## Distance to the site's neighbours, maximum gap near the Fermi level and maximum atomic spin moment of tellurium-doped crystals that contain chlorine

The table below gives distance to the site's neighbours, maximum gap near the Fermi level and maximum atomic spin moment for 6 tellurium-doped crystals that contain chlorine. All values were obtained from PBE calculations carried out in GPAW.

| crystal | crystal structure | defect | mean distance to neighbours (Å) | max. gap near the Fermi level (eV) | max. spin moment of an atom (μB) |
|---|---|---|---|---|---|
| CsRbCl2O6 | R3m | Te-doped, cell of 30 atoms | 1.8447 | 4.04 | 0.144 |
| LiCl | wurtzite | Te-doped, cell of 48 atoms | 2.7691 | 3.77 | 0.338 |
| Li4BrCl3 | Cmmm | Te-doped, cell of 32 atoms | 2.7885 | 3.74 | 0.320 |
| Li3BrCl2 | P3m1 | Te-doped, cell of 48 atoms | 2.7413 | 3.07 | 0.339 |
| K4I3Cl | Pm-3m | Te-doped, cell of 32 atoms | 3.7625 | 2.74 | 0.337 |
| PbICl | Pnma | Te-doped, cell of 24 atoms | 3.1941 | 2.02 | 0.258 |

The largest distance to the site's neighbours in the table belongs to Te-doped K4I3Cl (3.7625 Å), and the smallest to Te-doped CsRbCl2O6 (1.8447 Å). A larger maximum gap near the Fermi level is mostly accompanied by a smaller distance to the site's neighbours in this set, though not in every case. An example that departs from the trend is Te-doped LiCl. Its maximum gap near the Fermi level of 3.77 eV lies above the 3.07 eV of Te-doped Li3BrCl2, yet its distance to the site's neighbours is larger: 2.7691 Å against 2.7413 Å.